## How crystals of four elements compare in elastic constant C33 and elastic constant C11

For 16 crystals of four elements, we calculated the elastic constant C33 and elastic constant C11. The calculations used MACE-MPA-0 and were carried out in MACE 0.3.16. The mean atomic mass comes from the formula alone, not from the calculations.

| crystal | structure | C33 (GPa) | C11 (GPa) | mean atomic mass (u) |
|---|---|---|---|---|
| HfW2Mo3C6 | P3m1 | 690.73 | 587.7 | 76 |
| Y3Sc2AlN6 | P3m1 | 383.17 | 345.0 | 39 |
| InFe2Co4Si | R-3m | 281.07 | 343.1 | 61 |
| KScNb2O6 | P4/mmm | 375.96 | 327.9 | 37 |
| AlInCO | P6_3mc | 305.22 | 271.5 | 42 |
| Al2InCuO4 | P-6m2 | 392.89 | 270.7 | 37 |
| Fe3Co3PtW | P-4m2 | 272.92 | 241.0 | 90 |
| Al7Rh3WMo | P312 | 270.71 | 236.9 | 65 |
| La2TiSnO6 | R-3 | 107.67 | 207.3 | 54 |
| LaGa2FePt | I-4m2 | 108.74 | 118.2 | 106 |
| AgPbBO4 | I-4 | 60.43 | 116.6 | 56 |
| Li4ZnAg2Sn | R3m | 90.81 | 84.7 | 53 |
| GaTlCu2S4 | I-42m | 75.04 | 84.2 | 66 |
| Zn2CdHgS4 | P3m1 | 111.00 | 82.1 | 72 |
| In4CdAs4Se | R3m | 90.02 | 80.2 | 95 |
| ZnAlSbSe | R3m | 98.90 | 79.9 | 73 |

Of all the crystals here, HfW2Mo3C6 has the highest elastic constant C33, at 690.73 GPa. AgPbBO4 has the lowest, at 60.43 GPa. There is a clear tendency here. The elastic constant C11 is usually higher when the elastic constant C33 is higher. ZnAlSbSe and AgPbBO4 break the pattern. The elastic constant C33 of ZnAlSbSe, 98.90 GPa, is higher than the 60.43 GPa of AgPbBO4. Even so, its elastic constant C11 is lower: 79.9 GPa against 116.6 GPa.